Listed below are the surface energy, band gap, electron affinity and ionisation energy of 13 films that contain antimony, as calculated with PBE using the unnamed code.

```
crystal,crystal structure,film,surface energy (J/m²),band gap (eV),electron affinity (eV),ionisation energy (eV)
Al3InSb2P2(010),Cm,10.6 Å,0.6,0.9,4.285,5.14
Al3In2Sb5(11-20),R3m,6.8 Å,0.5,0.2,4.588,4.80
AlBSb2(11-20),R3m,8.1 Å,0.4,0.4,4.326,4.73
AlInSbAs(11-20),P3m1,19.7 Å,0.4,0.4,4.375,4.79
Ga2SbP(11-20),R3m,8.3 Å,0.4,0.9,3.927,4.86
Ga6Sb3AsP2(10-10),P31m,6.2 Å,0.4,0.5,4.543,5.03
AlIn4Sb3As2(11-20),R3m,4.5 Å,0.3,1.3,3.709,4.99
CaZn2Sb2(10-11),P-3m1,13.8 Å,0.3,0.3,3.613,3.95
Na6BiSb(11-20),P-6m2,5.4 Å,0.3,0.4,2.556,2.96
GaInSbP(11-20),R3m,4.3 Å,0.2,1.5,3.661,5.21
AlGaIn3Sb3N2(010),Cm,4.0 Å,0.2,1.5,3.612,5.09
Ge2Sb2Te5(010),Cm,6.1 Å,0.1,0.8,3.784,4.54
BiSbSe3(100),Pnma,5.8 Å,0.0,0.9,4.477,5.41
```

Where the ionisation energy is higher, the band gap is mostly larger too. Counter to this tendency, the band gap of Al3In2Sb5(11-20) (0.2 eV) is smaller than that of Na6BiSb(11-20) (0.4 eV), even though the ionisation energy of Al3In2Sb5(11-20) is higher (4.80 eV vs 2.96 eV).